## Table of minimum optical phonon frequency and shear modulus for crystals that contain tellurium

Here is a table of 10 crystals that contain tellurium with their minimum optical phonon frequency and shear modulus, all calculated with PET-OMat-S in UPET.

```json
[
  {"crystal": "Al2TeS", "structure": "P4/mmm", "min. optical phonon at Γ (cm⁻¹)": -175.1, "shear modulus (GPa)": 26.5},
  {"crystal": "ZnCd2TeSe2", "structure": "Immm", "min. optical phonon at Γ (cm⁻¹)": -35.3, "shear modulus (GPa)": 22.2},
  {"crystal": "Lu2GeTe", "structure": "I-42d", "min. optical phonon at Γ (cm⁻¹)": 20.4, "shear modulus (GPa)": 3.4},
  {"crystal": "Cd2TeS", "structure": "R3m", "min. optical phonon at Γ (cm⁻¹)": 28.8, "shear modulus (GPa)": 12.3},
  {"crystal": "Cd6Te3SeS2", "structure": "P31m", "min. optical phonon at Γ (cm⁻¹)": 31.1, "shear modulus (GPa)": 13.3},
  {"crystal": "TlMo6Te8", "structure": "R-3", "min. optical phonon at Γ (cm⁻¹)": 31.3, "shear modulus (GPa)": 22.5},
  {"crystal": "ZnCd2Te2Se", "structure": "Imm2", "min. optical phonon at Γ (cm⁻¹)": 35.7, "shear modulus (GPa)": 16.7},
  {"crystal": "LiAlTe2", "structure": "R3m", "min. optical phonon at Γ (cm⁻¹)": 35.9, "shear modulus (GPa)": 10.8},
  {"crystal": "Zn3Te2S", "structure": "P3m1", "min. optical phonon at Γ (cm⁻¹)": 37.2, "shear modulus (GPa)": 23.9},
  {"crystal": "Zn4CdTe4Se", "structure": "Imm2", "min. optical phonon at Γ (cm⁻¹)": 38.7, "shear modulus (GPa)": 20.0}
]
```

In this table there is no clear relation between the minimum optical phonon frequency and the shear modulus.

In the table of phonon frequencies, a negative value stands for an imaginary frequency. When one appears, the structure is not stable in this form.